**Calculated volume per atom, formation energy and band gap for crystals that contain sulfur**

In the following table, 13 crystals that contain sulfur are compared by their volume per atom, formation energy and band gap. These values come from calculations with TPSS in VASP 6.6.1.

```
crystal     structure  volume per atom (Å³)  formation energy (eV/atom)  band gap (eV)
Zn2SeS           P3m1                  21.5                      -0.713            1.7
ScPS4             I-4                  24.2                      -0.802            1.6
Zn4TeSeS2        Pmm2                  22.6                      -0.622            1.3
KSbS2            R-3m                  26.5                      -0.717            1.0
Cd2SeS           P3m1                  27.9                      -0.602            0.9
Cd4HgS5         I-4m2                  26.3                      -0.509            0.8
Cd2SnPb2S5        R3m                  23.7                      -0.530            0.7
Cd3TeSeS         P3m1                  30.5                      -0.510            0.2
Hg3TeSeS         P3m1                  31.4                      -0.114            0.0
CdHgTeS           R3m                  31.4                      -0.246            0.0
RbIrS2           R-3m                  25.4                      -0.329            0.0
Hg2SeS           P3m1                  28.9                      -0.136            0.0
Pb2Se3S          Fmm2                  26.2                      -0.369            0.0
```

For Zn2SeS 1.7 eV, Cd2SeS 0.9 eV, Hg2SeS 0.0 eV, where only one element is replaced by the next one down its group, the band gap goes down with each step. The band gap and the formation energy tend to move in opposite directions, so a larger band gap usually comes with a lower formation energy. An exception is Zn2SeS: its band gap is larger than that of ScPS4 (1.7 eV against 1.6 eV), yet its formation energy is higher (-0.713 eV/atom against -0.802 eV/atom). Taking only the 4 crystals that contain mercury, the mean band gap comes out as 0.2 eV, compared with 0.8 eV for the remaining ones.